## Point defects in crystals that contain hydrogen: calculated change in volume per atom and distance to the site's neighbours

The following table reports calculated change in volume per atom and distance to the site's neighbours for 10 point defects in crystals that contain hydrogen, obtained with MACE-MPA-0 in MACE.

```
crystal    crystal structure                                                                defect  change in volume (%)  mean distance to neighbours (Å)
NaHF2                   R-3m                                            Ca-doped, cell of 32 atoms                -1.046                             2.28
AlH3                    R-3c  Si-doped, −1.6% biaxial strain in the (0001) plane, cell of 64 atoms                -0.248                             1.62
BaNaPdH3            P6_3/mmc                                            Ca-doped, cell of 36 atoms                 0.569                             2.33
Li3AlH6                  R-3                                            Hg-doped, cell of 40 atoms                 5.008                             2.02
AlFe3H                 Pm-3m                                                                25% Cd                 4.420                             2.68
Sr2PH                   P3m1                                            Ba-doped, cell of 36 atoms                 0.668                             3.17
CaCuH3      cubic perovskite                                            Co-doped, cell of 40 atoms                -1.167                             1.66
SrCaOsH6               F-43m                                            Re-doped, cell of 36 atoms                 0.233                             1.78
MgAs2H4O8                P-1                                             P-doped, cell of 30 atoms                -2.029                             1.55
NaLi3H4                Pm-3m                                            Hg-doped, cell of 64 atoms                -0.046                             2.12
```

In general, the change in volume per atom increases with the distance to the site's neighbours, so that a larger distance to the site's neighbours mostly goes along with a larger change in volume per atom. This trend is not without exceptions. Ca-doped NaHF2 has a larger distance to the site's neighbours than Re-doped SrCaOsH6 (2.28 Å against 1.78 Å), yet its change in volume per atom is smaller (-1.046 % against 0.233 %).

A further exception concerns Ca-doped BaNaPdH3 and Hg-doped Li3AlH6: Ca-doped BaNaPdH3 has the larger distance to the site's neighbours (2.33 Å against 2.02 Å), yet its change in volume per atom of 0.569 % is smaller than the 5.008 % found for Hg-doped Li3AlH6. Of all entries, the change in volume per atom is largest for Hg-doped Li3AlH6, at 5.008 %, and smallest for P-doped MgAs2H4O8, at -2.029 %. The mean change in volume per atom is 3.060 % among the 3 crystals that contain aluminium and -0.403 % among the remaining ones.